Values of minimum direct gap and effective electron mass were computed with r2SCAN+D3(BJ) in VASP for 9 single layers that contain sulfur. They are listed below.

```
crystal     minimum direct gap (eV)  electron mass (mₑ)
W2TeS3                         1.74                0.43
Bi2Te2S                        1.52                0.11
BiSbS3                         1.63                0.29
MoS2                           1.82                0.43
SiS2                           2.65                0.28
NbSeSBr2                       1.50                0.85
Sb2S2O                         2.23                0.56
WMo2Se3S3                      1.71                0.46
Sb6Te4Se4S                     1.10                0.13
```

Comparing the effective electron mass with the minimum direct gap for these crystals gives no clear relation.